**Calculated Young's modulus, longitudinal speed of sound and bulk modulus of crystals that contain oxygen**

This table holds calculated Young's modulus, longitudinal speed of sound and bulk modulus for 8 crystals that contain oxygen. The method was SevenNet-0, and the program was SevenNet.

| crystal | structure | Young's modulus (GPa) | longitudinal speed of sound (km/s) | bulk modulus (GPa) |
|---|---|---|---|---|
| ScInSi2O7 | C2/c | 162.77 | 7.5 | 149.9 |
| CaTa2O6 | Fm-3m | 267.39 | 7.2 | 203.4 |
| Sr2ZrHfO6 | C2/m | 209.97 | 6.5 | 156.5 |
| HfNbO4 | Pc | 193.89 | 5.8 | 181.4 |
| Li2Ta2PbO7 | I4/mmm | 169.59 | 5.1 | 108.9 |
| Sr5P3O12 | P-1 | 67.81 | 4.6 | 65.0 |
| Si2Sb3AsO14 | P3 | 59.22 | 4.5 | 50.7 |
| Ca8BiSb3O2 | Amm2 | 57.08 | 4.2 | 44.5 |

A higher Young's modulus usually goes with a higher bulk modulus in this table. Sr2ZrHfO6 goes against this. Its Young's modulus is higher than that of HfNbO4 (209.97 GPa against 193.89 GPa). Yet its bulk modulus is lower (156.5 GPa against 181.4 GPa). Top of the range in Young's modulus: CaTa2O6, 267.39 GPa. Bottom: Ca8BiSb3O2, 57.08 GPa.